Calculated distance to the site's neighbours, substitution energy and change in volume per atom for boron-doped crystals

This brief covers 10 boron-doped crystals. For each, it gives distance to the site's neighbours, substitution energy and change in volume per atom. The values come from PBEsol calculations run in VASP 6.6.1.

```
crystal    crystal structure                     defect  mean distance to neighbours (Å)  substitution energy (eV)  change in volume (%)
Al2Mo3C               P4_132  B-doped, cell of 24 atoms                             2.20                      -0.1                  0.84
Ta2NbC3               I4/mmm  B-doped, cell of 30 atoms                             2.24                       0.1                  0.51
Hf2MoSiC4               P3m1  B-doped, cell of 32 atoms                             2.16                       0.7                  0.80
CdGeP2                 I-42d  B-doped, cell of 32 atoms                             2.01                       0.9                 -3.44
BeTeO4                   I-4  B-doped, cell of 30 atoms                             1.48                       0.9                 -2.78
SiC              zinc blende  B-doped, cell of 54 atoms                             1.94                       2.3                  0.83
Al5InN6                   Cm  B-doped, cell of 24 atoms                             1.70                       2.8                 -3.66
Ga2CuSiN4              P-6m2  B-doped, cell of 32 atoms                             2.06                       3.0                 -0.09
Si2GeSnO8                 P1  B-doped, cell of 24 atoms                             1.46                       3.7                 -7.47
TiSiO4                  P321  B-doped, cell of 36 atoms                             1.46                       4.2                 -5.39
```

Compare B-doped BeTeO4 and B-doped TiSiO4. Their distances to the site's neighbours are 1.48 Å and 1.46 Å, nearly equal. Their substitution energies are 0.9 eV and 4.2 eV, clearly apart. The trend is negative. A larger distance to the site's neighbours usually comes with a lower substitution energy. B-doped Ga2CuSiN4 goes against this trend. Its distance to the site's neighbours is larger than that of B-doped BeTeO4, 2.06 Å against 1.48 Å. Yet its substitution energy is higher, 3.0 eV against 0.9 eV. The 3 crystals that contain oxygen have a mean distance to the site's neighbours of 1.47 Å. The others average 2.04 Å.